**Calculated maximum atomic spin moment and lattice parameter a of crystals of space group Im-3m that contain copper**

The following table presents calculated values of the maximum atomic spin moment and lattice parameter a for 6 crystals of space group Im-3m that contain copper. The calculations were performed in VASP with PBE+U.

| crystal | max. spin moment of an atom (μB) | a (Å) |
|---|---|---|
| Cs4NiCu3F12 | 1.82 | 8.51 |
| Na4MnCu3F12 | 4.45 | 8.10 |
| K4NiCu3F12 | 1.80 | 8.16 |
| Na4NiCu3F12 | 1.79 | 8.00 |
| Cs4MnCu3F12 | 4.51 | 8.58 |
| Gd3Ga2Cu6 | 6.96 | 9.22 |

The largest lattice parameter a in the table belongs to Gd3Ga2Cu6, at 9.22 Å, while the smallest is that of Na4NiCu3F12, at 8.00 Å. On the whole, the maximum atomic spin moment is larger where the lattice parameter a is larger. Compared with Na4MnCu3F12, Cs4NiCu3F12 has the larger lattice parameter a (8.51 Å against 8.10 Å) and nevertheless the smaller maximum atomic spin moment (1.82 μB against 4.45 μB), contrary to the tendency. The mean lattice parameter a is 8.22 Å for the 3 crystals that contain nickel and 8.63 Å for those that do not.

Calculations of this kind do not establish whether all of these crystals can be synthesised, and some of them exist only on paper.